## Calculated density, volume per atom and formation energy of crystals that contain arsenic

For 17 crystals that contain arsenic, the density, volume per atom and formation energy were calculated with SevenNet-0+D3(BJ), using SevenNet 0.13.0. The results are given in the following table.

| crystal | structure | density (g/cm³) | volume per atom (Å³) | formation energy (eV/atom) |
|---|---|---|---|---|
| NaAsH4O5 | P2_1/m | 2.6 | 10.364 | −1.340 |
| ScAsO4 | I4_1/amd | 4.3 | 11.750 | −2.335 |
| NaAsNF | R3m | 4.2 | 12.862 | −1.010 |
| AlAsO4 | P3_121 | 3.4 | 13.631 | −2.026 |
| GaAsO4 | P3_121 | 4.2 | 13.835 | −1.537 |
| B2SbAs | Pmm2 | 5.8 | 15.754 | 0.143 |
| Li6LaYAs4 | P2/m | 4.5 | 17.646 | −1.072 |
| ZnAlGaSiAs4 | I-4 | 4.6 | 22.256 | −0.264 |
| AlAs | zinc blende | 3.7 | 22.747 | −0.434 |
| Ca4SbAsO | I4mm | 3.8 | 23.538 | −1.766 |
| AlGa4InAs6 | Cm | 5.1 | 23.723 | −0.306 |
| Al6Sb3As2P | P31m | 3.9 | 25.162 | −0.252 |
| In8As3P5 | Pm | 5.1 | 26.358 | −0.167 |
| GaIn6As6P | Imm2 | 5.4 | 27.114 | −0.182 |
| Ga5Sb4As | Imm2 | 5.5 | 27.447 | −0.122 |
| AuBiAsCl | R3m | 7.4 | 29.040 | −0.017 |
| AuBiAsI | R3m | 7.6 | 33.363 | −0.071 |

The formation energy and the density tended to rise together: where the formation energy was higher, the density was usually higher as well. This did not hold for AlAs and ScAsO4. The formation energy of AlAs, −0.434 eV/atom, exceeded that of ScAsO4, −2.335 eV/atom, but the density of AlAs was lower, at 3.7 g/cm³ against 4.3 g/cm³. A mean density of 3.7 g/cm³ was found for the 5 crystals that contain oxygen, and one of 5.2 g/cm³ for the rest. The highest density in the table was found for AuBiAsI (7.6 g/cm³), the lowest for NaAsH4O5 (2.6 g/cm³).